This table lists the maximum atomic spin moment, maximum shift of a host atom and defect formation energy of 16 hydrogen interstitials in crystals that contain oxygen, calculated with PBE in VASP.

| crystal | crystal structure | defect | max. spin moment of an atom (μB) | max. shift of a host atom (Å) | defect formation energy (eV) |
|---|---|---|---|---|---|
| TaNbO5 | Pmm2 | H interstitial, cell of 29 atoms | 0.36 | 0.10 | 2.7 |
| Ba2ScTaO6 | P4/mmm | H interstitial, cell of 31 atoms | 0.33 | 0.09 | 3.1 |
| LaCuTeO | P4/nmm | H interstitial, cell of 33 atoms | 0.14 | 0.38 | 1.3 |
| ZnAl2O4 | spinel | H interstitial, cell of 29 atoms | 0.28 | 0.04 | 2.9 |
| Y2O3 | R-3c | H interstitial, cell of 31 atoms | 0.24 | 0.09 | 2.4 |
| Li2VAlO4 | P2/m | H interstitial, cell of 33 atoms | 2.05 | 0.35 | 1.6 |
| LiPdClO6 | P312 | H interstitial, cell of 28 atoms | 0.16 | 0.49 | -1.4 |
| Sr2NiTeO6 | I4/m | H interstitial, cell of 31 atoms | 1.45 | 0.20 | 0.2 |
| BaCuB2O5 | C2 | H interstitial, cell of 28 atoms | 0.52 | 0.71 | -0.3 |
| Li6ZnO4 | P4_2/nmc | H interstitial, cell of 45 atoms | 0.15 | 0.36 | 2.3 |
| LaYO3 | Cm | H interstitial, cell of 31 atoms | 0.08 | 0.46 | 2.0 |
| CdMoSnO6 | P312 | H interstitial, cell of 28 atoms | 0.31 | 0.25 | -0.8 |
| VO2 | P4_2/mnm | H interstitial, cell of 25 atoms | 1.21 | 0.21 | -0.3 |
| CrInH2O4 | Pm | H interstitial, cell of 33 atoms | 3.12 | 0.21 | 1.6 |
| CuScO2 | R-3m | H interstitial, cell of 29 atoms | 0.19 | 0.15 | 0.9 |
| SiO2 | P4_12_12 | H interstitial, cell of 25 atoms | 0.38 | 0.03 | 2.5 |

Values of the defect formation energy lie between -1.4 eV, for the H interstitial in LiPdClO6, and 3.1 eV, for the H interstitial in Ba2ScTaO6. Across the table, the maximum shift of a host atom mostly falls as the defect formation energy rises, though not in every case. One case that departs from this is the H interstitial in LaYO3, whose defect formation energy of 2.0 eV exceeds the -0.3 eV of the H interstitial in VO2, while its maximum shift of a host atom of 0.46 Å is larger than the 0.21 Å of the H interstitial in VO2. Defect energies are given for neutral defects, with atoms exchanged with the pure elements.